**Results for crystals of space group P1 that contain sulfur: density, formation energy and volume per atom**

Listed here are the density, formation energy and volume per atom of 12 crystals of space group P1 that contain sulfur, as obtained from PBEsol calculations run in VASP 6.6.1. The mean atomic mass column needs no calculation, since it follows from the formula alone.

```
crystal         density (g/cm³)  mean atomic mass (u)  formation energy (eV/atom)  volume per atom (Å³)
BPSO3                      2.63                 20.31                       −1.81                12.837
Cs4H4SeS3O16               3.47                 34.53                       −1.57                16.528
Li2Sb2SeS3                 4.36                 54.07                       −0.70                20.605
ZnCd3SeS3                  4.98                 72.22                       −0.63                24.089
In2CdSeS3                  4.72                 73.89                       −0.57                25.974
SiSnSe2S2                  3.86                 61.48                       −0.43                26.452
Sn5Pb3Te4Se2S2             7.01                121.73                       −0.39                28.821
CdCu2SnSe2S2               5.39                 72.53                       −0.37                22.349
Sn7PbTe4Se2S2              6.53                110.66                       −0.37                28.138
SiSn3Se4S4                 4.12                 69.03                       −0.37                27.808
CdAg2SnSe2S2               5.50                 83.62                       −0.24                25.267
ZnAg2HgAs2S6               5.47                 68.66                       −0.23                20.861
```

The highest density in the table belongs to Sn5Pb3Te4Se2S2, at 7.01 g/cm³. The lowest belongs to BPSO3, at 2.63 g/cm³. On the whole, a higher mean atomic mass goes together with a higher density in this table. Compare In2CdSeS3 with ZnAg2HgAs2S6. The mean atomic mass of In2CdSeS3 is higher (73.89 u against 68.66 u), while its density is lower (4.72 g/cm³ against 5.47 g/cm³), contrary to the tendency. In2CdSeS3 is less dense than ZnAg2HgAs2S6 even though its atoms are heavier. The reason is that they take up more room, with a volume per atom of 25.974 Å³ against 20.861 Å³, and density is the mean atomic mass divided by the volume per atom. Averaged over the 6 crystals that contain tin, the density is 5.40 g/cm³. The remaining crystals give a mean of 4.27 g/cm³.